The following table gives the formation energy and bulk modulus of 14 crystals of space group C2/m that contain palladium. Every value in it was calculated with MACE-MPA-0 in MACE 0.3.16.

```json
[
  {"crystal": "Ni3Pd2", "formation energy (eV/atom)": 0.0431, "bulk modulus (GPa)": 179},
  {"crystal": "Co3Pd", "formation energy (eV/atom)": 0.0663, "bulk modulus (GPa)": 181},
  {"crystal": "FePd3", "formation energy (eV/atom)": -0.0677, "bulk modulus (GPa)": 164},
  {"crystal": "AgAu3Pd4", "formation energy (eV/atom)": -0.0610, "bulk modulus (GPa)": 139},
  {"crystal": "Ni3Pd", "formation energy (eV/atom)": 0.0342, "bulk modulus (GPa)": 192},
  {"crystal": "Co2NiPdSi8", "formation energy (eV/atom)": -0.3837, "bulk modulus (GPa)": 165},
  {"crystal": "CaHfPd4P4", "formation energy (eV/atom)": -0.7175, "bulk modulus (GPa)": 106},
  {"crystal": "Ni12Pd2Pt", "formation energy (eV/atom)": 0.0540, "bulk modulus (GPa)": 206},
  {"crystal": "Co6Pd", "formation energy (eV/atom)": 0.0566, "bulk modulus (GPa)": 191},
  {"crystal": "Pd3Pt2", "formation energy (eV/atom)": -0.0269, "bulk modulus (GPa)": 190},
  {"crystal": "Al6Au5Pd", "formation energy (eV/atom)": -0.3894, "bulk modulus (GPa)": 88},
  {"crystal": "Pd5Si3Ge2", "formation energy (eV/atom)": -0.3596, "bulk modulus (GPa)": 78},
  {"crystal": "Co3Pd2Si10", "formation energy (eV/atom)": -0.3684, "bulk modulus (GPa)": 173},
  {"crystal": "Ni5Pd", "formation energy (eV/atom)": 0.0351, "bulk modulus (GPa)": 201}
]
```

If I compare two crystals from the table, the one with the higher formation energy more often than not has the higher bulk modulus. I would point to Co3Pd and Ni5Pd as a case that goes against this. Although Co3Pd has the higher formation energy (0.0663 eV/atom, compared with 0.0351 eV/atom), its bulk modulus (181 GPa) is lower than that of Ni5Pd (201 GPa).